Calculations with PET-MAD-S 1.6, run in UPET 0.3.1, provide the outward shift of the neighbours, maximum shift of a host atom and defect formation energy of the 9 point defects in crystals that contain germanium below.

```
crystal     crystal structure                                                                                              defect  mean outward shift of neighbours (Å)  max. shift of a host atom (Å)  defect formation energy (eV)
Si3GeSn2C4                 Cm                                          Ge-on-Sn antisite (next to 3 C and 1 Ge), cell of 30 atoms                                -0.095                            0.1                        -0.321
Si13Ge                     Cm                                                  Ge-on-Si antisite (site 4 of 13), cell of 42 atoms                                 0.038                            0.0                        -0.010
Si2Ge3Sn                I-4m2  Sn-on-Ge antisite (next to 2 Si and 2 Sn), +1% biaxial strain in the (001) plane, cell of 54 atoms                                 0.121                            0.1                         0.413
GeSb2Te3Se                  –                                                                 Se vacancy, sheet, cell of 27 atoms                                -0.148                            0.3                         1.473
SiGe6Sn3                  R3m                                                          Sn vacancy (site 2 of 3), cell of 29 atoms                                -0.462                            0.5                         2.424
Ge2Sn                   P-3m1                                                         Ge vacancy (next to 4 Ge), cell of 23 atoms                                -0.333                            0.6                         2.447
Si5Ge7                   P3m1                                                          Si vacancy (site 4 of 5), cell of 47 atoms                                -0.250                            0.3                         2.712
SiGe                    I-4m2                                                         Ge vacancy (next to 4 Ge), cell of 29 atoms                                -0.355                            0.4                         2.853
Si3Ge5                   Pmm2                                                Ge vacancy (next to 1 Ge and 3 Si), cell of 31 atoms                                -0.368                            0.4                         3.529
```

No crystal here exceeds the Sn-on-Ge antisite in Si2Ge3Sn in outward shift of the neighbours (0.121 Å), and none falls below the Sn vacancy in SiGe6Sn3 (-0.462 Å). Crystals with a larger outward shift of the neighbours tend to have a smaller maximum shift of a host atom, though not in every case. The Ge vacancy in Ge2Sn runs against this trend. Its outward shift of the neighbours is larger than that of the Ge vacancy in Si3Ge5 (-0.333 Å against -0.368 Å), yet its maximum shift of a host atom is larger (0.6 Å against 0.4 Å).

Each defect is neutral, and its energy counts atoms as exchanged with the pure elements.